The table lists the formation energy and density of 16 crystals of three elements, as calculated with rev-vdW-DF2 in CP2K 2026.2.

| crystal | formation energy (eV/atom) | density (g/cm³) |
|---|---|---|
| Ge2Pb5C5 (P3m1) | 1.4255 | 8.6 |
| GePb6C5 (P3m1) | 1.3241 | 8.7 |
| GeSiC2 (R3m) | 0.3260 | 4.4 |
| TiSi2C3 (Imm2) | 0.2264 | 3.4 |
| Ru2SiAs (Heusler) | -0.1292 | 9.2 |
| Ga2TeSe2 (R3m) | -0.3414 | 5.8 |
| In2TeS2 (C2) | -0.4704 | 5.3 |
| ReMoS4 (P-3m1) | -0.7379 | 6.4 |
| ZrWSe4 (P3m1) | -0.7501 | 7.0 |
| NbWS4 (P-6m2) | -1.1057 | 6.0 |
| NaInBr4 (R-3m) | -1.1343 | 4.3 |
| TaWS4 (Cm) | -1.1731 | 7.4 |
| ZrMoS4 (P-6m2) | -1.2195 | 4.3 |
| Ti2NbN3 (Pmmm) | -1.7471 | 6.4 |
| ZrHf2S6 (P-3m1) | -1.8066 | 5.5 |
| LuZrN2 (R-3m) | -2.0849 | 9.8 |

No clear connection between the density and the formation energy can be seen among these crystals. The density ranges from 3.4 g/cm³ for TiSi2C3 to 9.8 g/cm³ for LuZrN2.